**Results for crystals that contain nitrogen: density, bulk modulus, Debye temperature and longitudinal speed of sound**

Listed below are the calculated density, bulk modulus, Debye temperature and longitudinal speed of sound of 16 crystals that contain nitrogen. All values come from MACE-MPA-0 calculations carried out in MACE.

| crystal | density (g/cm³) | bulk modulus (GPa) | elastic Debye temperature (K) | longitudinal speed of sound (km/s) |
|---|---|---|---|---|
| Hf8B3NO4 (R-3m) | 12.573 | 162.1 | 368 | 4.7 |
| HfNb2CN2 (P3m1) | 9.880 | 311.0 | 529 | 7.0 |
| ZrHfNbN3 (P2_1/m) | 9.533 | 265.9 | 504 | 6.6 |
| HfTiNbN3 (I4mm) | 9.184 | 269.2 | 520 | 6.7 |
| Zr3Hf2VN6 (C2) | 9.144 | 241.6 | 539 | 6.7 |
| HfTi2N3 (P-3m1) | 8.478 | 254.8 | 639 | 7.3 |
| CrMoN2 (R-3m) | 7.588 | 220.0 | 534 | 6.7 |
| TiMoCN (P4mm) | 6.939 | 293.4 | 684 | 8.3 |
| TaNb2N5 (Cmc2_1) | 6.918 | 198.4 | 430 | 6.4 |
| Y3In2N5 (R-3m) | 6.682 | 145.8 | 474 | 6.1 |
| Ga3In5N8 (P-4) | 6.496 | 127.7 | 412 | 5.6 |
| YSc4GaN6 (P2/m) | 4.942 | 174.2 | 690 | 8.1 |
| Ga2PN (Pmn2_1) | 4.773 | 64.6 | 361 | 4.9 |
| Zr3Si3N8 (C2) | 4.582 | 141.2 | 515 | 6.9 |
| CuTeCN (R3m) | 3.773 | 39.1 | 205 | 3.8 |
| Li6NCl3 (P-3m1) | 1.879 | 33.7 | 477 | 5.9 |

In most cases, the crystals with a higher density are also those with a higher bulk modulus. An exception is found in Hf8B3NO4 and TiMoCN: although the density of Hf8B3NO4 is higher (12.573 g/cm³ against 6.939 g/cm³), its bulk modulus is lower than that of TiMoCN (162.1 GPa against 293.4 GPa). Among these crystals, the density of Hf8B3NO4 is the highest, at 12.573 g/cm³. That of Li6NCl3 is the lowest, at 1.879 g/cm³.